Films with (111) faces: surface energy and mean nearest-neighbour distance

We calculated the surface energy and mean nearest-neighbour distance of 8 films with (111) faces. The method was PET-MAD-S 1.6+D3(BJ), and the program was UPET.

| crystal | crystal structure | film | surface energy (J/m²) | mean nearest-neighbour distance (Å) |
|---|---|---|---|---|
| Ag2O(111) | Pn-3m | 5.4 Å | 0.8 | 2.06 |
| Li2S(111) | antifluorite | 13.1 Å | 0.6 | 2.42 |
| SrF2(111) | fluorite | 16.9 Å | 0.6 | 2.49 |
| Mg2Ge(111) | antifluorite | 3.7 Å | 0.8 | 2.70 |
| Li2Te(111) | antifluorite | 11.2 Å | 0.4 | 2.75 |
| Cs2SnBr6(111) | Fm-3m | 12.5 Å | 0.2 | 2.88 |
| CaCl2(111) | fluorite | 7.6 Å | 0.3 | 2.89 |
| Cs2SnI6(111) | Fm-3m | 6.7 Å | 0.1 | 3.11 |

There is an inverse tendency between mean nearest-neighbour distance and surface energy. Crystals with a larger mean nearest-neighbour distance mostly show a lower surface energy. Mg2Ge(111) and Li2S(111) run against this trend. Mg2Ge(111) has the larger mean nearest-neighbour distance (2.70 Å against 2.42 Å). Yet its surface energy is higher, at 0.8 J/m² against 0.6 J/m².